Below are the calculated density, density of states near the Fermi level, lattice parameter a and formation energy of 9 crystals with the cubic Laves structure. All values come from LDA calculations in SIESTA.

```
crystal  density (g/cm³)  DOS within 0.2 eV of the Fermi level (states/eV per atom)  a (Å)  formation energy (eV/atom)
NaAg2                6.8                                                       0.26  7.749                      −0.056
Li2Mg                1.1                                                       0.53  7.621                      −0.018
ZnAu2               14.3                                                       0.34  7.524                       0.259
HfW2                17.3                                                       0.44  7.490                      −0.155
HfMo2               11.9                                                       0.51  7.445                      −0.155
ZrV2                 6.9                                                       1.74  7.201                       0.033
ZrZn2                8.0                                                       1.17  7.161                      −0.364
HfZn2               11.5                                                       1.10  7.100                      −0.308
TiZn2                7.1                                                       0.93  6.939                      −0.269
```

Among these crystals, the lattice parameter a is largest for NaAg2, at 7.749 Å, and smallest for TiZn2, at 6.939 Å. In general, the density of states near the Fermi level is lower where the lattice parameter a is larger. The tendency fails for ZrV2 and TiZn2. Although ZrV2 has the larger lattice parameter a, 7.201 Å against 6.939 Å, its density of states near the Fermi level of 1.74 states/eV per atom is higher than the 0.93 states/eV per atom of TiZn2. Another case is Li2Mg, whose lattice parameter a (7.621 Å) is larger than that of HfW2 (7.490 Å), while its density of states near the Fermi level (0.53 states/eV per atom) is higher than that of HfW2 (0.44 states/eV per atom). Along TiZn2 6.939 Å, ZrZn2 7.161 Å, HfZn2 7.100 Å, where a single element moves down its group, the lattice parameter a goes up at some steps and down at others.

Because LDA usually yields volumes slightly below the measured ones, the resulting densities are slightly overestimated.